Using VASP and PBE+D3(BJ), we obtained the band gap and mean nearest-neighbour distance of 9 sheets that contain tungsten, listed in the table that follows.

| crystal | form | band gap (eV) | mean nearest-neighbour distance (Å) |
|---|---|---|---|
| NbWSe2S2 | single layer | 0.00 | 2.4644 |
| ZrPdWS6 | single layer | 0.00 | 2.4052 |
| WPI | 2 layers | 0.00 | 2.5598 |
| TaWMoS6 | single layer | 0.00 | 2.4165 |
| NbWS4 | 2 layers | 0.00 | 2.4187 |
| W2MoTeS5 | 2 layers | 1.05 | 2.4354 |
| W3MoSe2S6 | 2 layers | 1.14 | 2.4255 |
| WMoTeS3 | single layer | 1.59 | 2.4511 |
| WS2 | parallel, S over S | 1.67 | 2.4094 |

Comparing the band gap with the mean nearest-neighbour distance, no clear trend emerges across these crystals. At the top end of the mean nearest-neighbour distance values sits WPI with 2.5598 Å. At the bottom end is ZrPdWS6 with 2.4052 Å.